Surface energy and mean nearest-neighbour distance of films that contain gallium

The table lists the surface energy and mean nearest-neighbour distance of 13 films that contain gallium, calculated with MACE-MPA-0 in MACE.

```
crystal          crystal structure    film  surface energy (J/m²)  mean nearest-neighbour distance (Å)
GaInSb2(010)                    Cm  11.6 Å                    0.3                                 2.92
AlGa(010)                       Cm   7.4 Å                    0.7                                 2.80
Ga2RhRu(110)               Heusler  10.6 Å                    1.6                                 2.58
LiGa2Ru(110)               Heusler   6.4 Å                    0.9                                 2.57
GaNi2Bi(100)                Pmn2_1   6.1 Å                    1.0                                 2.47
GaAs(110)              zinc blende  16.0 Å                    0.6                                 2.47
CeGaNi2As(100)                I4mm   6.1 Å                    1.2                                 2.47
GaCuPtAs(11-20)               P3m1   3.8 Å                    0.7                                 2.47
Zn2GaNi3(110)               P4/mmm   7.9 Å                    1.4                                 2.46
GaP(110)               zinc blende   9.6 Å                    0.7                                 2.35
LiGaO2(11-20)                 R-3m   7.3 Å                    1.5                                 1.96
NbGaO4(110)                   C2/m   7.2 Å                    0.5                                 1.86
Li3AlGa2O6(010)                 Cm   9.2 Å                    0.7                                 1.81
```

Sorting the rows by surface energy leaves the mean nearest-neighbour distance without any recognisable pattern. The surface energy is highest for Ga2RhRu(110), at 1.6 J/m², and lowest for GaInSb2(010), at 0.3 J/m². Averaged over the 3 crystals that contain nickel, the surface energy is 1.2 J/m². For the rest it is 0.8 J/m².